The table lists 13 point defects in crystals that contain aluminium with their defect formation energy, maximum shift of a host atom and outward shift of the neighbours. All values were calculated with PBEsol in GPAW.

| crystal | crystal structure | defect | defect formation energy (eV) | max. shift of a host atom (Å) | mean outward shift of neighbours (Å) |
|---|---|---|---|---|---|
| Al2SbAs | Cm | As-on-Sb antisite (site 3 of 3), cell of 24 atoms | −0.68 | 0.13 | −0.12 |
| Al5Cu | P-3m1 | Al vacancy (site 2 of 3), cell of 23 atoms | 0.57 | 0.06 | −0.03 |
| AlAs | zinc blende | As-on-Al antisite, cell of 32 atoms | 1.36 | 0.13 | 0.13 |
| NaAlSi | P4/nmm | Na-on-Al antisite, cell of 24 atoms | 1.53 | 0.17 | 0.15 |
| AlP | wurtzite | P-on-Al antisite, cell of 36 atoms | 1.60 | 0.07 | 0.01 |
| AlB3P4 | P-43m | B vacancy, cell of 31 atoms | 1.98 | 0.28 | −0.02 |
| GaAlAs2 | P2/m | Al vacancy, cell of 31 atoms | 2.24 | 0.67 | −0.05 |
| Al3AsP2 | P3m1 | As-on-Al antisite (next to 1 As and 3 P), −1.2% biaxial strain in the (0001) plane, cell of 24 atoms | 2.43 | 0.12 | 0.10 |
| AlIn2P3 | P3m1 | P-on-Al antisite, cell of 24 atoms | 2.54 | 0.17 | −0.01 |
| AlGa2InAs4 | P3m1 | As vacancy (next to 3 Ga and 1 In), cell of 31 atoms | 2.60 | 1.10 | −0.27 |
| AlGaInAs3 | Imm2 | As vacancy (next to 2 Al and 2 In), cell of 29 atoms | 2.89 | 0.57 | −0.28 |
| AlGa4As5 | R3m | As vacancy (site 2 of 5), cell of 29 atoms | 3.15 | 0.75 | −0.22 |
| AlGa2As3 | Imm2 | Ga vacancy, cell of 29 atoms | 3.52 | 0.31 | −0.28 |

The table shows a trend. When the maximum shift of a host atom is larger, the defect formation energy is mostly higher too. The As-on-Al antisite in Al3AsP2 and the Na-on-Al antisite in NaAlSi are a counterexample. With 0.17 Å against 0.12 Å, the Na-on-Al antisite in NaAlSi has the larger maximum shift of a host atom. But its defect formation energy is lower: 1.53 eV, against 2.43 eV for the As-on-Al antisite in Al3AsP2. The maximum shift of a host atom is largest for the As vacancy in AlGa2InAs4 (1.10 Å) and smallest for the Al vacancy in Al5Cu (0.06 Å). Split the table in two. The 5 crystals that contain gallium have a mean maximum shift of a host atom of 0.68 Å. The remaining ones average 0.14 Å.